Results for films with (100) faces that contain antimony: surface energy, band gap, mean nearest-neighbour distance and ionisation energy

We calculated the surface energy, band gap, mean nearest-neighbour distance and ionisation energy of 8 films with (100) faces that contain antimony with LDA, using VASP 6.6.1. The results are collected in the table.

```
crystal,crystal structure,film,surface energy (J/m²),band gap (eV),mean nearest-neighbour distance (Å),ionisation energy (eV)
Ga3SbAsP(100),Imm2,10.1 Å,0.76,0.34,2.411,4.793
CdSb(100),Pbca,12.8 Å,0.48,0.58,2.761,4.820
Ga2InSb3(100),I-4m2,4.4 Å,0.52,0.66,2.619,4.904
In5SbAs2P2(100),I-4m2,8.6 Å,0.63,0.67,2.569,4.912
Al2InSb2As(100),I-4m2,4.3 Å,0.57,0.92,2.539,5.038
B3SbAs2(100),Imm2,3.5 Å,1.26,0.94,1.999,5.383
NaAg2SbS4(100),I-42m,9.1 Å,0.44,0.99,2.398,5.527
GaInSb2(100),Pmn2_1,4.4 Å,0.46,1.21,2.626,5.221
```

On the whole, the ionisation energy tended to be higher where the band gap was larger. GaInSb2(100) and B3SbAs2(100) went against the tendency. The band gap was larger for GaInSb2(100) (1.21 eV) than for B3SbAs2(100) (0.94 eV), while the ionisation energy of GaInSb2(100) (5.221 eV) was lower than that of B3SbAs2(100) (5.383 eV). Of the crystals in the table, NaAg2SbS4(100) had the highest ionisation energy (5.527 eV) and Ga3SbAsP(100) the lowest ionisation energy (4.793 eV).